Volume per atom, formation energy and minimum direct gap of crystals that contain oxygen

Each row gives volume per atom, formation energy and minimum direct gap for one of 17 crystals that contain oxygen. The values come from BLYP calculations in SIESTA.

```
crystal,structure,volume per atom (Å³),formation energy (eV/atom),minimum direct gap (eV)
Mg2ZnO3,Immm,10.1,-2.587,3.21
HfSn2Pb3O9,Cmmm,15.0,-1.752,1.64
W2MoO9,P-3m1,14.4,-2.233,0.40
ZrHfO4,Cmmm,13.3,-3.665,3.39
CaZn5O6,Cm,13.6,-1.843,1.36
V2O5,C2/c,10.9,-2.536,1.43
ZrSnPb2O6,P4mm,15.4,-2.062,2.11
Al3BiO6,R3,10.8,-2.519,2.70
MgZn5O6,Cm,12.8,-1.827,1.29
PbTiO3,Amm2,13.8,-2.492,2.73
HfSi3PbO9,P-6c2,14.4,-2.787,3.70
LuTaO4,P2/c,13.1,-3.528,4.26
MgTi2O5,Pmmn,13.0,-3.132,3.06
Hf3TiO8,Amm2,11.5,-3.594,2.81
YTaO4,P2/c,13.0,-3.592,4.26
LaTaO4,P2/c,14.6,-3.558,3.97
Nb2O5,C2/c,12.9,-2.931,2.47
```

The formation energy and the minimum direct gap tend to move in opposite directions in this table. HfSn2Pb3O9 and W2MoO9 go against this tendency. HfSn2Pb3O9 has the higher formation energy of the two (−1.752 eV/atom against −2.233 eV/atom). Yet its minimum direct gap is larger: 1.64 eV against 0.40 eV.

The same happens for HfSi3PbO9 and Hf3TiO8. Of the two, HfSi3PbO9 has the higher formation energy (−2.787 eV/atom vs. −3.594 eV/atom). Its minimum direct gap is still larger (3.70 eV vs. 2.81 eV). The mean minimum direct gap is 4.16 eV for crystals that contain tantalum, of which there are 3. For the rest it is 2.31 eV.

With BLYP, volumes tend to be slightly too large. This makes the densities slightly too low.